The table lists 12 crystals of two elements with their Young's modulus, transverse speed of sound and Poisson's ratio, calculated with PBE in VASP.

```
crystal    structure  Young's modulus (GPa)  transverse speed of sound (km/s)  Poisson's ratio
PtBi2         I4/mmm                   39.3                              1.04            0.372
InTe       NiAs type                   52.6                              1.80            0.273
AlAg            R-3m                   58.9                              1.79            0.389
PbS        NiAs type                   67.4                              1.90            0.288
ZnSe        wurtzite                   69.2                              2.29            0.296
ScGa3     Cu3Au type                   92.6                              2.44            0.289
AlRh            R-3m                  178.0                              2.98            0.326
AlMo            Cmmm                  204.7                              3.43            0.308
ZnBe5         P6/mmm                  221.7                              5.42            0.157
GaN      zinc blende                  257.9                              4.18            0.248
CO2         P4_12_12                  295.1                              6.54            0.109
SiC        rock salt                  469.5                              7.03            0.183
```

- The Young's modulus and the transverse speed of sound tend to rise together: a higher Young's modulus usually means a higher transverse speed of sound.
- AlAg and InTe go against this tendency: AlAg has the higher Young's modulus (58.9 GPa against 52.6 GPa), yet its transverse speed of sound, 1.79 km/s, is lower than that of InTe, 1.80 km/s.
- The highest Young's modulus belongs to SiC, at 469.5 GPa. The lowest belongs to PtBi2, at 39.3 GPa.